**Mean nearest-neighbour distance and surface energy of films that contain nickel**

The following table contains calculated values of mean nearest-neighbour distance and surface energy for 7 films that contain nickel. The calculations were carried out in UPET 0.3.1 with PET-OMAD-S.

| crystal | crystal structure | film | mean nearest-neighbour distance (Å) | surface energy (J/m²) |
|---|---|---|---|---|
| FeNiB2(010) | Pmc2_1 | 3.9 Å | 1.860 | 2.9 |
| NiGe(010) | Pnma | 7.0 Å | 2.322 | 1.7 |
| Ni3Sn(100) | Pmmn | 8.4 Å | 2.511 | 1.6 |
| CoNiSi4(100) | C2/m | 6.2 Å | 2.272 | 1.5 |
| NiAg(10-10) | R-3m | 5.4 Å | 2.471 | 1.4 |
| TlNi2Se2(101) | I4/mmm | 3.7 Å | 2.418 | 0.5 |
| NiS(11-20) | NiAs type | 3.4 Å | 2.205 | 0.2 |

The lowest surface energy in this set, 0.2 J/m², belongs to NiS(11-20), and the highest surface energy, 2.9 J/m², belongs to FeNiB2(010). The surface energy does not follow the mean nearest-neighbour distance in any clear way for the crystals listed here.